**Crystals that contain platinum: density and volume per atom**

In this experiment 6 crystals that contain platinum were calculated with PBEsol+D3(BJ)+ATM in GPAW 26.7.0, and their density and volume per atom are set out below. Unlike the other quantities, the mean atomic mass requires no calculation beyond the formula.

| crystal | structure | density (g/cm³) | volume per atom (Å³) | mean atomic mass (u) |
|---|---|---|---|---|
| NiPt3 | Cu3Au type | 19.4 | 13.8 | 161 |
| TiPt3 | Cu3Au type | 18.1 | 14.5 | 158 |
| PtMo | WC type | 16.5 | 14.7 | 146 |
| Ni3Pt | Cu3Au type | 13.3 | 11.6 | 93 |
| PtS2 | CdI2 type | 8.8 | 16.3 | 86 |
| Ti3Pt | Pm-3n | 9.4 | 15.0 | 85 |

PtS2 shows the largest volume per atom in the table (16.3 Å³), Ni3Pt the smallest (11.6 Å³). On the whole, the density is lower where the volume per atom is larger. A departure from this is found for TiPt3 and Ni3Pt. Although the volume per atom of TiPt3 is larger (14.5 Å³ versus 11.6 Å³), its density is higher (18.1 g/cm³ versus 13.3 g/cm³). Density is mean atomic mass over volume per atom, so the heavier atoms of TiPt3 (158 u against 93 u for Ni3Pt) account for its higher density, even though its volume per atom is larger.